This table reports calculated work function and density of states near the Fermi level for 14 films that contain tantalum. The calculations were made with PBE in CP2K 2026.2.

```
crystal	crystal structure	film	work function (eV)	DOS within 0.2 eV of the Fermi level (states/eV per atom)
TaMoN2(10-10)	P-3m1	7.5 Å	4.46	0.469
TaNbGa6(010)	C2/m	9.6 Å	4.31	0.458
TaAlNiRu(110)	P4mm	6.4 Å	4.64	0.843
Ta2W2Mo(110)	I4mm	4.6 Å	4.67	1.405
TaNb2P3(11-20)	P-6m2	5.0 Å	4.55	0.930
Ta3Si4Ge2(001)	C2	13.3 Å	4.38	0.642
Zr2TiTaSi4(100)	–	8 Å, Ta at the surface	3.97	0.617
TaNbC2(11-20)	R-3m	4.8 Å	4.21	0.566
TiTaAl4(010)	Amm2	5.9 Å	4.28	0.716
TaIrSi(010)	Pnma	3.8 Å	4.84	0.822
TaC(001)	rock salt	6.7 Å	3.55	0.319
TiTaW2(010)	Cmm2	9.2 Å	4.71	1.316
Ti2Ta(111)	–	14 Å, Ta at the surface	5.22	1.644
Ta2Co(101)	I4/mcm	7.7 Å	4.31	1.133
```

The table shows a general trend of larger work functions in crystals with higher densities of states near the Fermi level. The tendency does not hold for TiTaAl4(010) and TaMoN2(10-10). The density of states near the Fermi level is 0.716 states/eV per atom for TiTaAl4(010) and 0.469 states/eV per atom for TaMoN2(10-10), so it is higher for TiTaAl4(010), whereas the work function of TiTaAl4(010) (4.28 eV) is smaller than that of TaMoN2(10-10) (4.46 eV).